Calculated values (LDA, SIESTA) of the Young's modulus, transverse speed of sound and elastic constant C12 for 8 crystals that contain tantalum follow. The mean atomic mass is not a calculated result. It follows from the formula.

\begin{tabular}{lrrrr}
\hline
crystal & Young's modulus (GPa) & mean atomic mass (u) & transverse speed of sound (km/s) & C12 (GPa) \\
\hline
TaVN2 (P-3m1) & 572 & 65.0 & 4.484 & 257 \\
TaSiC2 (R3m) & 251 & 58.3 & 3.440 & 128 \\
NaLiTaNbO6 (R3) & 198 & 40.0 & 3.607 & 65 \\
Li2TaNbO6 (R-3) & 254 & 38.4 & 4.072 & 59 \\
TaN (WC type) & 658 & 97.5 & 4.166 & 237 \\
TaNiSi (half-Heusler) & 229 & 89.2 & 2.895 & 165 \\
TaZn3 (Cu3Au type) & 256 & 94.3 & 2.992 & 126 \\
TaCo6W (P-6m2) & 406 & 89.8 & 3.414 & 228 \\
\hline
\end{tabular}

- The highest Young's modulus in the table belongs to TaN (658 GPa), the lowest to NaLiTaNbO6 (198 GPa).
- On the whole, sorting by Young's modulus also sorts by elastic constant C12, with some departures.
- Li2TaNbO6 goes against this: its Young's modulus is higher than that of TaNiSi (254 GPa against 229 GPa), yet its elastic constant C12 is lower (59 GPa against 165 GPa).